Crystals of space group Amm2 that contain oxygen: volume per atom, density and formation energy

We report the volume per atom, density and formation energy of 13 crystals of space group Amm2 that contain oxygen. The values were obtained from MACE-MPA-0 calculations in MACE 0.3.16. The mean atomic mass follows from the formula alone and does not come from the calculations.

\begin{tabular}{lrrrr}
\hline
crystal & volume per atom (Å³) & density (g/cm³) & formation energy (eV/atom) & mean atomic mass (u) \\
\hline
Ba3SrZr2O8 & 17.219 & 5.58 & -3.19 & 57.9 \\
Sr3ZrHfSnO9 & 14.271 & 6.17 & -3.08 & 53.0 \\
BaTi2PbO6 & 13.307 & 6.69 & -2.85 & 53.6 \\
BaTi2SnO6 & 13.465 & 5.52 & -2.83 & 44.8 \\
Zr2AlTlO6 & 18.786 & 4.51 & -2.73 & 51.0 \\
ZrHf2Pb3O9 & 14.826 & 9.06 & -2.68 & 80.9 \\
KScNb2O6 & 13.495 & 4.50 & -2.64 & 36.6 \\
KTi2BiO6 & 12.715 & 5.74 & -2.59 & 44.0 \\
Ba2NbPbO6 & 16.874 & 6.60 & -2.47 & 67.1 \\
HfTiGe2O6 & 13.498 & 5.75 & -2.43 & 46.8 \\
TaNbSbAsO10 & 16.457 & 4.54 & -2.02 & 45.0 \\
TaPb2BiO6 & 17.571 & 8.51 & -1.86 & 90.0 \\
KInCu2O4 & 13.387 & 5.35 & -0.96 & 43.1 \\
\hline
\end{tabular}

Of all crystals listed, ZrHf2Pb3O9 has the highest density (9.06 g/cm³), while KScNb2O6 has the lowest density (4.50 g/cm³). In most cases, the crystals with the higher mean atomic mass also have the higher density. A departure from this pattern appears for Zr2AlTlO6 and KTi2BiO6. The mean atomic mass is higher for Zr2AlTlO6 (51.0 u) than for KTi2BiO6 (44.0 u), yet the density is lower for Zr2AlTlO6 (4.51 g/cm³) than for KTi2BiO6 (5.74 g/cm³). Zr2AlTlO6 is less dense than KTi2BiO6 despite heavier atoms. Its volume per atom is 18.786 Å³, whereas that of KTi2BiO6 is 12.715 Å³. Density is the ratio of mean atomic mass to volume per atom. The larger volume of Zr2AlTlO6 therefore explains its lower density. The comparison of Ba3SrZr2O8 with Sr3ZrHfSnO9 also departs from the tendency. The mean atomic mass is 57.9 u for Ba3SrZr2O8 and 53.0 u for Sr3ZrHfSnO9, so it is higher for Ba3SrZr2O8. The density of Ba3SrZr2O8, 5.58 g/cm³, is nonetheless lower than the 6.17 g/cm³ obtained for Sr3ZrHfSnO9. The lower density of Ba3SrZr2O8 relative to Sr3ZrHfSnO9 arises despite its heavier atoms. It follows from the larger space each atom occupies. The volume per atom is 17.219 Å³ for Ba3SrZr2O8, compared with 14.271 Å³ for Sr3ZrHfSnO9. As density equals mean atomic mass over volume per atom, this explains the result. The 4 crystals that contain lead have a mean density of 7.71 g/cm³, compared with 5.30 g/cm³ for the others.